The band gap and electron affinity of films with (110) faces as calculated

For 10 films with (110) faces, the following table gives the band gap and electron affinity. These values come from calculations with HSE06@PBE, carried out in GPAW 26.7.0. Before these calculations, the crystal structures had been relaxed with a different method, namely PBEsol.

```
crystal        crystal structure                     film  band gap (eV)  electron affinity (eV)
HfNF(110)           half-Heusler                   16.3 Å            4.3                   1.435
Ga2AsP(110)                I-42d                   13.7 Å            1.5                   4.028
Ba3Sr2S5(110)                  –  11 Å, Sr at the surface            2.7                   2.152
SnS(110)                    Pnma                    3.8 Å            1.5                   4.011
AlSb(110)            zinc blende                   19.6 Å            1.2                   3.951
SiGe(110)            zinc blende          7.9 Å, H-capped            1.8                   3.060
GaAs(110)            zinc blende                    6.0 Å            0.8                   4.574
Sn7Se5S2(110)               C2/m                    8.1 Å            1.2                   3.804
Li4PC2N3(110)               Amm2                    6.0 Å            3.8                   1.550
PbS(110)               rock salt                    4.2 Å            2.4                   2.889
```

Of all the crystals in the table, GaAs(110) has the largest electron affinity, at 4.574 eV, whereas HfNF(110) has the smallest electron affinity, at 1.435 eV. If we order the crystals by electron affinity, we see that those with a larger electron affinity mostly have a smaller band gap, though not in every case.

Compare Ga2AsP(110) with AlSb(110): Ga2AsP(110) has the larger electron affinity, 4.028 eV against 3.951 eV, while its band gap of 1.5 eV is larger than the 1.2 eV of AlSb(110). A further exception is SnS(110): its electron affinity of 4.011 eV is larger than the 3.804 eV of Sn7Se5S2(110), yet its band gap, 1.5 eV, is larger than that of Sn7Se5S2(110), 1.2 eV.